Effective hole mass and minimum direct gap of crystals that contain magnesium

CP2K was used with LDA for all entries. The table holds effective hole mass and minimum direct gap. It covers 12 crystals that contain magnesium. The crystal structures were relaxed beforehand with r2SCAN.

| crystal | hole mass (mₑ) | minimum direct gap (eV) |
|---|---|---|
| MgCd7Se2S6 (P3m1) | 0.279 | 0.5 |
| MgAl2SnO6 (R32) | 0.692 | 1.7 |
| Mg2Sb2O7 (C2/m) | 3.053 | 2.4 |
| Mg5SeS4 (Imm2) | 0.839 | 2.6 |
| Mg2P2O7 (C2/m) | 2.121 | 5.7 |
| MgZn4O5 (I-4m2) | 0.581 | 1.0 |
| MgZnSn2O6 (R3) | 1.961 | 1.7 |
| Mg3CdTeS3 (P3m1) | 0.418 | 0.7 |
| Mg2ZnO3 (P-6m2) | 1.629 | 2.3 |
| Mg4Cd3O7 (Imm2) | 1.330 | 1.1 |
| Mg4ScAlO7 (P6_3/mmc) | 1.278 | 3.3 |
| MgCu2SiSe4 (Pmn2_1) | 0.330 | 0.7 |

Among these crystals, Mg2P2O7 has the largest minimum direct gap. MgCd7Se2S6 has the smallest one. The minimum direct gap tends to follow the effective hole mass. Crystals whose effective hole mass is larger mostly have a minimum direct gap that is larger. An exception is MgZnSn2O6 compared with Mg5SeS4. Its effective hole mass is larger: 1.961 mₑ versus 0.839 mₑ. Its minimum direct gap is smaller: 1.7 eV versus 2.6 eV. Mg2Sb2O7 and Mg4ScAlO7 likewise go against the tendency. The effective hole mass of Mg2Sb2O7 is 3.053 mₑ, and that of Mg4ScAlO7 is 1.278 mₑ. The larger effective hole mass belongs to Mg2Sb2O7. Even so, Mg2Sb2O7 has the smaller minimum direct gap. Its value is 2.4 eV, compared with 3.3 eV for Mg4ScAlO7. Split the table into two groups. The 3 crystals that contain cadmium have a mean minimum direct gap of 0.8 eV. The rest average 2.4 eV.